Here 10 crystals that contain lutetium are set side by side by their density and shear modulus. Every value was computed with CHGNet 0.3.0 using the chgnet package.

| crystal | density (g/cm³) | shear modulus (GPa) |
|---|---|---|
| Lu2O3 (R-3) | 9.149 | 63.6 |
| Lu2Si2O7 (C2/m) | 6.160 | 57.5 |
| LaLu2AlO6 (Amm2) | 7.867 | 52.3 |
| LaLu2FeO6 (Amm2) | 7.983 | 46.1 |
| LuCrFeO4 (R3m) | 6.486 | 29.9 |
| NaLuCo4O8 (F-43m) | 6.186 | 27.3 |
| LuMg3 (Cu3Au type) | 4.181 | 14.3 |
| LuZn (CsCl type) | 9.294 | 12.7 |
| LuMg (CsCl type) | 6.372 | 8.2 |
| LuIn3 (Cu3Au type) | 8.814 | 5.5 |

The highest shear modulus in the table belongs to Lu2O3, at 63.6 GPa, while LuIn3 sits at the other end with 5.5 GPa. Knowing the density of a crystal here says little about its shear modulus, as the two do not follow each other in any clear way. With a density of 9.149 g/cm³ for Lu2O3 and 9.294 g/cm³ for LuZn, the two crystals are nearly matched, but their shear modulus is not, at 63.6 GPa and 12.7 GPa.